The following values of maximum atomic spin moment, density of states near the Fermi level and degree of spin polarisation near the Fermi level were obtained by calculation for 12 crystals of space group I4/mmm that contain silicon. All calculations used PBEsol as implemented in VASP.

<table>
<tr><th>crystal</th><th>max. spin moment of an atom (μB)</th><th>DOS within 0.2 eV of the Fermi level (states/eV per atom)</th><th>degree of spin polarisation (%)</th></tr>
<tr><td>ThCo2Si2</td><td>0.464</td><td>0.7</td><td>30.4</td></tr>
<tr><td>Fe2Si</td><td>1.170</td><td>0.7</td><td>31.8</td></tr>
<tr><td>ThMn2Si2</td><td>1.775</td><td>0.6</td><td>15.5</td></tr>
<tr><td>YMn2Si2</td><td>1.787</td><td>0.5</td><td>6.6</td></tr>
<tr><td>ErNi2Si2</td><td>2.585</td><td>1.5</td><td>54.3</td></tr>
<tr><td>NdPd2Si2</td><td>2.986</td><td>1.4</td><td>53.8</td></tr>
<tr><td>NdZn2Si2</td><td>3.117</td><td>1.5</td><td>70.2</td></tr>
<tr><td>DyCo2Si2</td><td>4.708</td><td>1.4</td><td>58.2</td></tr>
<tr><td>DyFe2Si2</td><td>4.709</td><td>1.6</td><td>63.0</td></tr>
<tr><td>SmMn2Si2</td><td>5.245</td><td>2.1</td><td>60.7</td></tr>
<tr><td>GdNi2Si2</td><td>6.812</td><td>0.7</td><td>12.0</td></tr>
<tr><td>GdRu2Si2</td><td>6.813</td><td>0.5</td><td>10.9</td></tr>
</table>

Among these crystals the maximum atomic spin moment is largest for GdRu2Si2 (6.813 μB) and smallest for ThCo2Si2 (0.464 μB). In this table the density of states near the Fermi level and the maximum atomic spin moment show no clear relation.